### Values of maximum gap near the Fermi level and substitution energy for a set of lead-doped crystals

For 7 lead-doped crystals, I calculated the maximum gap near the Fermi level and substitution energy with PBEsol in CP2K, and the results are in the table below.

\begin{tabular}{lrrrr}
\hline
crystal & crystal structure & defect & max. gap near the Fermi level (eV) & substitution energy (eV) \\
\hline
YNbO4 & P2/c & Pb-doped, cell of 24 atoms & 2.02 & 8.2 \\
Ga5In2P7 & Imm2 & Pb-doped, cell of 28 atoms & 0.51 & 1.7 \\
SrF2 & I4/mmm & Pb-doped, −2.25\% biaxial strain in the (001) plane, cell of 24 atoms & 5.75 & 4.7 \\
AlInAs2 & P-4m2 & Pb-doped, cell of 32 atoms & 0.31 & 1.3 \\
LaAlO3 & I4/mcm & Pb-doped, cell of 40 atoms & 2.27 & 9.9 \\
SnS2 & I4\_1/amd & Pb-doped, cell of 24 atoms & 0.51 & 1.1 \\
Ba2NaLiH6 & Fm-3m & Pb-doped, cell of 40 atoms & 1.14 & 3.6 \\
\hline
\end{tabular}

There is a tendency for a larger maximum gap near the Fermi level to come with a higher substitution energy. Compare Pb-doped SrF2 with Pb-doped YNbO4. The maximum gap near the Fermi level of Pb-doped SrF2 is larger (5.75 eV against 2.02 eV), and still its substitution energy of 4.7 eV is lower than that of Pb-doped YNbO4, which is 8.2 eV. In terms of substitution energy, the range runs from 1.1 eV for Pb-doped SnS2 up to 9.9 eV for Pb-doped LaAlO3.

For the defects, I assumed neutral charge, with energies given for exchange of atoms with the pure elements.